Results for crystals of two elements: band gap, effective hole mass and effective electron mass

For 6 crystals of two elements, the band gap, effective hole mass and effective electron mass were computed with CP2K 2026.2 using PBE+D3. The values are collected in the table below. Before these calculations, all structures were relaxed with PBE+D3(BJ).

| crystal | structure | band gap (eV) | hole mass (mₑ) | electron mass (mₑ) |
|---|---|---|---|---|
| SiS2 | P2_1/c | 2.93 | 1.4 | 0.55 |
| HgO | Pnma | 1.09 | 1.3 | 1.12 |
| GeP | C2/m | 0.31 | 0.2 | 0.25 |
| MgO | rock salt | 4.77 | 0.9 | 0.35 |
| SnS2 | CdI2 type | 1.14 | 0.7 | 0.38 |
| GaSe | P-6m2 | 0.73 | 0.2 | 0.10 |

The band gap ranges from 0.31 eV for GeP to 4.77 eV for MgO. The table shows a general tendency for the band gap to rise with the effective hole mass, even if individual crystals depart from it. A comparison of SiS2 with MgO runs the other way. With 1.4 mₑ against 0.9 mₑ, the effective hole mass of SiS2 is larger, while its band gap, 2.93 eV against 4.77 eV, is smaller.